Calculated formation energy and shear modulus for crystals of space group Pmmm

This table holds the calculated formation energy and shear modulus of 18 crystals of space group Pmmm. The calculations were done in UPET 0.3.1 at the PET-OMat-S level.

```
crystal,formation energy (eV/atom),shear modulus (GPa)
Zr5HfN6,-1.8173,129.75
Mg3CdTe2Se2,-0.8062,31.50
TiTaPtRu,-0.5787,73.85
Ti4Al7Pt,-0.5334,66.10
Ti8Si7Ge,-0.5292,53.18
VMnB4,-0.4953,198.76
Ti3NbSi2Ge2,-0.4326,41.12
ZrNbSi2,-0.4255,54.09
Co2NiRuSi8,-0.3906,46.02
TiTaCoRu,-0.3884,71.79
HfTiGa4,-0.2895,47.48
Mn2AlGa,-0.2283,79.33
Mn2Ni5Pt,-0.1828,92.06
MnCoPdPt,-0.1691,86.23
Mn2Zn4FePt,-0.1268,54.01
CuRh3,0.0506,98.81
Fe2Co3Au3,0.1299,61.43
NiRu3,0.1312,150.95
```

The formation energy is highest for NiRu3 (0.1312 eV/atom) and lowest for Zr5HfN6 (−1.8173 eV/atom). For these crystals, the formation energy and the shear modulus appear to be unrelated. Fe2Co3Au3 has a formation energy of 0.1299 eV/atom and NiRu3 one of 0.1312 eV/atom, nearly the same. The shear modulus, however, comes out as 61.43 GPa for Fe2Co3Au3 and 150.95 GPa for NiRu3.